Using PBE+D3(BJ) as implemented in GPAW, we computed the volume per atom and density of states near the Fermi level of 9 crystals of three elements. The table below summarizes these values.

```
crystal,structure,volume per atom (Å³),DOS within 0.2 eV of the Fermi level (states/eV per atom)
TaBiTe4,P-6m2,28.1,0.9
VBiS4,P-6m2,20.0,0.7
VAlTe4,P-6m2,25.0,0.5
LiMo3Te6,P-3m1,22.6,0.5
PtSn2Te6,P-3m1,27.9,0.5
ReWS4,Cm,17.1,0.4
TaWS4,P-6m2,18.1,0.4
YCI,C2/m,23.8,0.3
InAuSe2,P3m1,28.0,0.2
```

No clear connection between the density of states near the Fermi level and the volume per atom emerges from these values. Of the entries, 4 crystals contain tellurium, and their mean density of states near the Fermi level is 0.6 states/eV per atom, whereas the remaining crystals average 0.4 states/eV per atom. Among these crystals, TaBiTe4 has the highest density of states near the Fermi level at 0.9 states/eV per atom, while InAuSe2 has the lowest at 0.2 states/eV per atom.